Computed surface energy and work function of films with (001) faces

The table lists the surface energy and work function of 6 films with (001) faces, calculated at the r2SCAN+D3(BJ) level with the unnamed code.

```
crystal,crystal structure,film,surface energy (J/m²),work function (eV)
InAu3Sb2(001),I4/mmm,8.6 Å,0.5,4.6
SrSi2(001),P4_132,8.2 Å,1.1,3.6
Ti2AlO5(001),Cmcm,14.5 Å,1.9,3.2
RuP3(001),P-1,18.1 Å,2.2,5.2
TiSi2(001),Fddd,10.6 Å,2.4,3.7
W2MoSi6(001),C222,19.8 Å,2.6,4.1
```

A comparison of the work function with the surface energy yields no discernible pattern across this set.